## A table of work function and density of states near the Fermi level for films that contain silicon

I ran LDA calculations in VASP for 14 films that contain silicon, and the table below gives the work function and density of states near the Fermi level that came out of them. The crystal structures themselves had been relaxed beforehand with PBE.

```
crystal,crystal structure,film,work function (eV),DOS within 0.2 eV of the Fermi level (states/eV per atom)
CoPtSi4(11-20),R-3m,7.8 Å,5.3,0.42
W3Si5Ge(010),Fmm2,6.9 Å,4.6,0.72
TiPtSi2(010),Pmc2_1,9.4 Å,5.0,0.60
CoSi2(111),fluorite,9.3 Å,5.4,0.67
PtSi(010),Pnma,5.4 Å,5.1,0.41
WSiGe(100),I4mm,6.6 Å,5.1,0.76
NiPtSiGe(110),P4mm,7.1 Å,5.0,0.36
SiGe2Pb(11-20),R3m,6.3 Å,4.5,0.29
TiNbSi4(110),F222,4.2 Å,4.4,0.77
NiPdSi2(010),P2_1/m,6.8 Å,4.9,0.40
BaSi2(11-20),CdI2 type,8.2 Å,3.3,0.40
TiSi(010),Cmmm,12.5 Å,3.8,0.70
CoCuSiGe(010),Pmn2_1,5.6 Å,5.1,0.73
Pd2SiGe(001),P2_1/m,12.6 Å,4.8,0.43
```

The largest work function belongs to CoSi2(111) and the smallest work function belongs to BaSi2(11-20), with values of 5.4 eV and 3.3 eV. Sorting the table by density of states near the Fermi level does not bring the work function into any recognisable order.